## Calculated formation energy, mean nearest-neighbour distance and density for crystals that contain nickel

Below you will find 13 crystals that contain nickel. Their formation energy, mean nearest-neighbour distance and density were calculated with PET-OMat-S, and UPET was the program used.

\begin{tabular}{lrrrr}
\hline
crystal & structure & formation energy (eV/atom) & mean nearest-neighbour distance (Å) & density (g/cm³) \\
\hline
NiCu2Ag & F-43m & 0.16 & 2.57 & 9.4 \\
Ni3Cu & P-6m2 & 0.04 & 2.48 & 9.0 \\
FeCoNiPd & P31m & 0.03 & 2.54 & 9.5 \\
Fe4Co3Ni3Pd2 & P321 & 0.03 & 2.48 & 9.6 \\
Fe2Co3Ni3Pd & P31m & 0.02 & 2.46 & 9.4 \\
FeCo6Ni & Pm & 0.01 & 2.48 & 8.9 \\
Fe6Co4NiPd & I4/mmm & -0.01 & 2.47 & 8.6 \\
NiCu2Pt & Cm & -0.06 & 2.57 & 12.5 \\
NiSbTe4 & P2/m & -0.09 & 2.73 & 7.0 \\
NiP2 & C2/c & -0.36 & 2.20 & 4.5 \\
NbAlNi2 & Heusler & -0.43 & 2.59 & 7.3 \\
La2CdNiSb4 & P-4m2 & -0.67 & 3.01 & 7.4 \\
Al8CoNiRh2Ru4 & Cmmm & -0.76 & 2.55 & 7.4 \\
\hline
\end{tabular}

A quick scan shows that the formation energy ranges from -0.76 eV/atom for Al8CoNiRh2Ru4 up to 0.16 eV/atom for NiCu2Ag. Next, compare density and formation energy. In this table, a higher density usually goes along with a higher formation energy.

Not every pair follows it. Compare NiCu2Pt and Ni3Cu: the density of NiCu2Pt is 12.5 g/cm³, that of Ni3Cu is 9.0 g/cm³, but for the formation energy we find -0.06 eV/atom for NiCu2Pt and 0.04 eV/atom for Ni3Cu, so the formation energy of NiCu2Pt is lower. A second exception appears when we compare Al8CoNiRh2Ru4 with NiP2. Of the two, Al8CoNiRh2Ru4 has the higher density (7.4 g/cm³ against 4.5 g/cm³), yet its formation energy is lower than that of NiP2 (-0.76 eV/atom against -0.36 eV/atom). The 5 crystals that contain iron have a mean formation energy of 0.02 eV/atom. For the others, the mean is -0.27 eV/atom.